Calculations with PBEsol in VASP yield the change in volume per atom and distance to the site's neighbours for 9 point defects in crystals that contain indium. These values make up the table.

\begin{tabular}{lrrrr}
\hline
crystal & crystal structure & defect & change in volume (\%) & mean distance to neighbours (Å) \\
\hline
InCuSe2 & I-42d & 12.5\% Cd & -0.308 & 2.627 \\
Ba3In2O6 & I4/mmm & 16.7\% F & 0.707 & 2.383 \\
Al2GaInSb4 & P3m1 & Pb-doped, cell of 32 atoms & 1.058 & 2.903 \\
GaIn2N3 & P6\_3mc & 16.7\% C & 1.165 & 2.134 \\
GaIn4As5 & R3m & Te-doped, cell of 40 atoms & 1.875 & 2.810 \\
Al4InSb5 & R3m & Sn-doped, cell of 30 atoms & 2.145 & 2.869 \\
In3AsPN & P3m1 & 25\% O & 2.969 & 2.535 \\
InAlSb2 & P-4m2 & 25\% Pb, +1\% biaxial strain in the (001) plane & 3.311 & 2.920 \\
ScAl2In2N5 & R3m & 25\% Cd & 4.189 & 2.191 \\
\hline
\end{tabular}

Of all crystals in the table, InAlSb2 with 25% Pb has the largest distance to the site's neighbours, at 2.920 Å. The smallest distance to the site's neighbours belongs to GaIn2N3 with 16.7% C, at 2.134 Å. Within this set, knowing the change in volume per atom of a crystal says little about its distance to the site's neighbours. A mean distance to the site's neighbours of 2.287 Å holds for the 3 crystals that contain nitrogen. The rest have a mean of 2.752 Å.